**Table of crystals that contain rhenium with densities of states near the Fermi level**

We calculate densities of states near the Fermi level for 11 crystals that contain rhenium with LDA, running GPAW, and list the results below. We take structures that were relaxed beforehand with r2SCAN+rVV10, not with the method of these calculations. Mean atomic mass needs no calculation. The formula fixes it.

| crystal | structure | DOS within 0.2 eV of the Fermi level (states/eV per atom) | mean atomic mass (u) |
|---|---|---|---|
| ReSnTe4 | P2/m | 0.53 | 136 |
| ReSnTe4 | P3m1 | 0.86 | 136 |
| ReTe2 | P6_3/mmc | 0.80 | 147 |
| ReSnSe4 | P2/m | 0.74 | 103 |
| ReTeS | P-6m2 | 0.84 | 115 |
| TaReTeS3 | P3m1 | 0.74 | 98 |
| ReMoTe4 | P-6m2 | 0.60 | 132 |
| ReSnS4 | P2/m | 0.64 | 72 |
| ReCl6 | R-3 | 0.85 | 57 |
| Re2TeSe3 | P3m1 | 1.03 | 123 |
| ReMoTe3S | P3m1 | 0.52 | 116 |

The mean atomic mass and the density of states near the Fermi level vary here without any clear connection.